**Calculated minimum direct gap, reflectance at 589 nm and median optical transition energy of crystals of two elements**

The table lists the minimum direct gap, reflectance at 589 nm and median optical transition energy of 10 crystals of two elements, which we calculate with HSE06 in VASP 6.6.1.

\begin{tabular}{lrrr}
\hline
crystal & minimum direct gap (eV) & reflectance at 589 nm (\%) & median optical transition energy (eV) \\
\hline
NaO (P4\_2/mnm) & 4.012 & 3 & 10.91 \\
SiO2 (P3\_221) & 8.033 & 4 & 15.87 \\
BeO (P4\_2/mnm) & 9.245 & 6 & 16.48 \\
Ta2O5 (C2/m) & 4.890 & 9 & 9.64 \\
BaO (NiAs type) & 3.868 & 11 & 9.54 \\
GaN (zinc blende) & 3.057 & 14 & 9.47 \\
Mg2C3 (Pnnm) & 3.546 & 18 & 5.98 \\
SiC (zinc blende) & 5.768 & 18 & 8.82 \\
GaAs (wurtzite) & 1.341 & 30 & 4.74 \\
FeSi (P2\_13) & 1.525 & 40 & 4.74 \\
\hline
\end{tabular}

Of all entries, BeO shows the largest minimum direct gap (9.245 eV) and GaAs the smallest minimum direct gap (1.341 eV). As a tendency, the table pairs a higher median optical transition energy with a larger minimum direct gap. NaO and SiC go against this tendency. The median optical transition energy of NaO is higher (10.91 eV against 8.82 eV), yet its minimum direct gap is smaller (4.012 eV against 5.768 eV). Averaged over the 5 crystals that contain oxygen, the minimum direct gap is 6.010 eV, against 3.047 eV for the remaining crystals.